# Table of volume per atom, density of states near the Fermi level and net spin moment per atom for a set of crystals of space group Pmmn

The following table gives calculated values for 6 crystals of space group Pmmn. The volume per atom, density of states near the Fermi level and net spin moment per atom were computed with PBEsol, and all runs were performed with Quantum ESPRESSO 7.5.

```
crystal,volume per atom (Å³),DOS within 0.2 eV of the Fermi level (states/eV per atom),net moment per atom (μB)
NiPd,12.667,1.56,0.53
NiPt,12.910,1.47,0.55
Co3Ag,12.056,1.08,1.32
CoNi,10.385,1.04,1.19
CoCu,10.839,0.85,0.78
FeNi,10.815,0.85,1.58
```

Of the crystals in the table, NiPt has the largest volume per atom, at 12.910 Å³, and CoNi the smallest, at 10.385 Å³. In general, the larger the volume per atom, the higher the density of states near the Fermi level, with some exceptions. The comparison of CoCu with CoNi runs against this tendency. Although the volume per atom of CoCu is larger, at 10.839 Å³ compared with 10.385 Å³, its density of states near the Fermi level of 0.85 states/eV per atom is lower than the 1.04 states/eV per atom of CoNi. The 3 crystals that contain cobalt have a mean volume per atom of 11.093 Å³, compared with 12.131 Å³ for the others.